Computed values for crystals that contain tungsten: mean nearest-neighbour distance and density

The following data cover 18 crystals that contain tungsten. Their mean nearest-neighbour distance and density were calculated with r2SCAN, using the unnamed plane-wave code.

| crystal | mean nearest-neighbour distance (Å) | density (g/cm³) |
|---|---|---|
| VWO5 (I4mm) | 1.8146 | 4.5 |
| Nb3WO8 (Cmmm) | 1.9970 | 7.0 |
| AlWO4 (C2/m) | 1.8966 | 7.7 |
| MgZnW2O6 (R3) | 1.9884 | 8.7 |
| ZnWO3 (C2/m) | 1.9308 | 8.7 |
| VW2Si3Ge3 (Cm) | 2.5929 | 9.5 |
| Hf3WO8 (Immm) | 2.0408 | 9.6 |
| NbCr2WN2 (P4/nmm) | 2.0701 | 10.4 |
| Nb3W (P4/mmm) | 2.8250 | 11.1 |
| W3Si4 (I4/mmm) | 2.5757 | 11.5 |
| TiW (Fd-3m) | 2.7517 | 12.0 |
| NbWMo2 (Heusler) | 2.7593 | 12.0 |
| TiW2CN2 (P-6m2) | 2.1622 | 12.5 |
| WGe (P2_13) | 2.4885 | 13.9 |
| TaWMo2 (P2/m) | 2.7476 | 14.3 |
| WMo (CsCl type) | 2.7356 | 14.7 |
| TiTaW2 (Cmm2) | 2.7302 | 15.0 |
| Ta2NbW5 (I4/mmm) | 2.7735 | 17.2 |

Where the density is higher, the mean nearest-neighbour distance is generally larger too. TiTaW2 is an exception: its density is higher than that of Nb3W (15.0 g/cm³ against 11.1 g/cm³), yet its mean nearest-neighbour distance is smaller (2.7302 Å against 2.8250 Å). Another exception is found for TiW2CN2 and VW2Si3Ge3. Of the two, TiW2CN2 has the higher density, at 12.5 g/cm³ against 9.5 g/cm³, but its mean nearest-neighbour distance (2.1622 Å) is smaller than that of VW2Si3Ge3 (2.5929 Å). With densities of 9.5 g/cm³ and 9.6 g/cm³, VW2Si3Ge3 and Hf3WO8 are hardly distinguishable by density, yet the mean nearest-neighbour distance is 2.5929 Å for the one and 2.0408 Å for the other. Of the crystals listed, 3 contain tantalum. Their mean density is 15.5 g/cm³, compared with 10.3 g/cm³ for the others. At 17.2 g/cm³, the density of Ta2NbW5 is the highest in the table. The density of VWO5, at 4.5 g/cm³, is the lowest.